The following values of minimum direct gap, ionisation energy and electron affinity for 11 films with (010) faces are calculated, not measured. The calculations used rev-vdW-DF2 as implemented in CP2K. All structures used here had previously been relaxed with PBEsol.

```
crystal             crystal structure    film  minimum direct gap (eV)  ionisation energy (eV)  electron affinity (eV)
Y2Si2O7(010)                   P2_1/c   5.4 Å                      3.6                    6.50                    2.87
ScAlN2(010)                        Cm  15.4 Å                      1.9                    4.15                    2.27
Ga2SeS2(010)                       Cc   6.6 Å                      1.9                    5.94                    4.09
AlGaIn3P5(010)                   Imm2   4.0 Å                      1.6                    5.61                    4.01
Al2Ga3Sb4As(010)                   Cm   4.3 Å                      1.4                    4.98                    3.77
ScInN2(010)                        Cm   8.9 Å                      1.2                    4.72                    3.50
PdSeS(010)                     Pca2_1   5.9 Å                      1.0                    5.39                    4.54
GeSnTe2(010)                       Cm   8.6 Å                      0.6                    4.56                    4.04
GeSnSb2Te3Se2(010)                 Cm  11.8 Å                      0.6                    4.67                    4.08
Ge4SnTe5(010)                      Cm   6.3 Å                      0.5                    4.68                    4.29
Ge5C3(010)                         Cm   6.7 Å                      0.3                    4.66                    4.42
```

- The largest minimum direct gap here belongs to Y2Si2O7(010) (3.6 eV), and the smallest to Ge5C3(010) (0.3 eV).
- As a rule, though not always, a larger electron affinity comes with a smaller minimum direct gap.
- Ga2SeS2(010) and ScInN2(010) run against this trend. The electron affinity of Ga2SeS2(010) is larger (4.09 eV versus 3.50 eV), while its minimum direct gap is larger (1.9 eV versus 1.2 eV).
- Among the 4 crystals that contain germanium, the minimum direct gap averages 0.5 eV. Among the remaining crystals it averages 1.8 eV.